Crystals that contain indium compared by density, effective hole mass and formation energy

The table lists the density, effective hole mass and formation energy of 11 crystals that contain indium, calculated with PBEsol in VASP.

```
crystal	density (g/cm³)	hole mass (mₑ)	formation energy (eV/atom)
AlGa5In2P8 (P3m1)	4.136	0.324	-0.342
Ga4InBN6 (Cm)	6.128	0.477	-0.442
Al5In2P7 (I-4m2)	3.169	0.313	-0.456
AlIn2N3 (Cmc2_1)	6.095	0.290	-0.517
Ga3InTl4Se8 (P-42m)	7.141	0.461	-0.519
ScInB2S6 (R-3)	3.272	0.612	-0.766
YScInN3 (Pmmm)	6.315	0.445	-1.226
Y3AlInN5 (Cm)	6.073	0.591	-1.239
Zn3In2GeO8 (Cm)	6.296	3.089	-1.610
Sc2GaInO6 (P-6m2)	5.141	1.183	-2.634
ScInSi2O7 (C2/c)	4.200	2.622	-2.807
```

Of all entries, Zn3In2GeO8 has the largest effective hole mass, at 3.089 mₑ, and AlIn2N3 the smallest, at 0.290 mₑ. Across the table, effective hole mass and formation energy mostly move in opposite directions, a larger effective hole mass usually meaning a lower formation energy. Despite an effective hole mass of 0.324 mₑ, larger than the 0.290 mₑ of AlIn2N3, AlGa5In2P8 has a formation energy of -0.342 eV/atom, which is higher than the -0.517 eV/atom of AlIn2N3. Ga4InBN6 is another exception: its effective hole mass of 0.477 mₑ is larger than the 0.445 mₑ of YScInN3, yet its formation energy of -0.442 eV/atom is higher than the -1.226 eV/atom of YScInN3. The 3 crystals that contain oxygen have a mean effective hole mass of 2.298 mₑ, the others 0.439 mₑ. Calculations of this kind do not show whether all of these crystals can be made, and some exist only on paper.